Here we give the volume per atom and formation energy of 7 crystals that contain tellurium. The values come from PBE calculations in GPAW 26.7.0.

| crystal | structure | volume per atom (Å³) | formation energy (eV/atom) |
|---|---|---|---|
| Ba2Te3 | I4_1md | 39.61 | -1.3662 |
| Ba2HfTe4 | I4/mmm | 39.00 | -1.2774 |
| RbLiTe2 | P6_3/mmc | 38.74 | -0.6734 |
| WSnTe8 | P422 | 34.99 | 0.0456 |
| Pb2TeSe | P4/mmm | 32.71 | -0.4514 |
| MgHgTeSe | P3m1 | 32.34 | -0.5858 |
| RuTeSe | Pmn2_1 | 20.94 | -0.3572 |

As a rule, the volume per atom is smaller where the formation energy is higher. The rule does not always hold. MgHgTeSe and WSnTe8 are a counterexample. With 0.0456 eV/atom against -0.5858 eV/atom, WSnTe8 has the higher formation energy. But its volume per atom is larger: 34.99 Å³, against 32.34 Å³ for MgHgTeSe. Of the crystals here, 3 contain selenium. For them the mean volume per atom is 28.66 Å³, against 38.09 Å³ for the others.